# Barium-doped crystals: change in volume per atom, density of states near the Fermi level and distance to the site's neighbours

The table below lists change in volume per atom, density of states near the Fermi level and distance to the site's neighbours for 10 barium-doped crystals. These are calculated values, obtained with PBE using VASP.

| crystal | crystal structure | defect | change in volume (%) | DOS within 0.4 eV of the Fermi level (states/eV per atom) | mean distance to neighbours (Å) |
|---|---|---|---|---|---|
| Rb | bcc | Ba-doped, cell of 32 atoms | -1.13 | 1.0 | 4.868 |
| K | bcc | Ba-doped, cell of 32 atoms | -0.29 | 0.9 | 4.614 |
| SrPt2 | cubic Laves | Ba-doped, cell of 24 atoms | 0.79 | 0.6 | 3.338 |
| LaRu2P2 | I4/mmm | Ba-doped, cell of 25 atoms | 2.51 | 0.5 | 3.386 |
| LaAl2Ge2 | P-3m1 | Ba-doped, cell of 30 atoms | 1.35 | 0.3 | 3.225 |
| LaC2 | I4/mmm | Ba-doped, cell of 24 atoms | 3.25 | 0.3 | 2.942 |
| LaIrSi3 | I4mm | Ba-doped, cell of 25 atoms | 1.30 | 0.3 | 3.322 |
| Rb4Au7Sn2 | R-3m | Ba-doped, cell of 26 atoms | -0.54 | 0.3 | 3.906 |
| LaNdH6 | R-3m | Ba-doped, cell of 32 atoms | 4.13 | 0.2 | 2.559 |
| SrAl2Si2 | P-3m1 | Ba-doped, cell of 30 atoms | 1.33 | 0.2 | 3.251 |

Looking at the distance to the site's neighbours, the range runs from 2.559 Å for Ba-doped LaNdH6 up to 4.868 Å for Ba-doped Rb. In most cases, a crystal whose distance to the site's neighbours is larger has a change in volume per atom that is smaller. Ba-doped LaRu2P2 goes against this. Its distance to the site's neighbours is larger than that of Ba-doped LaIrSi3 (3.386 Å against 3.322 Å), yet its change in volume per atom is larger (2.51 % against 1.30 %). If you take only the 5 crystals that contain lanthanum, their mean distance to the site's neighbours is 3.087 Å. For the others it is 3.995 Å.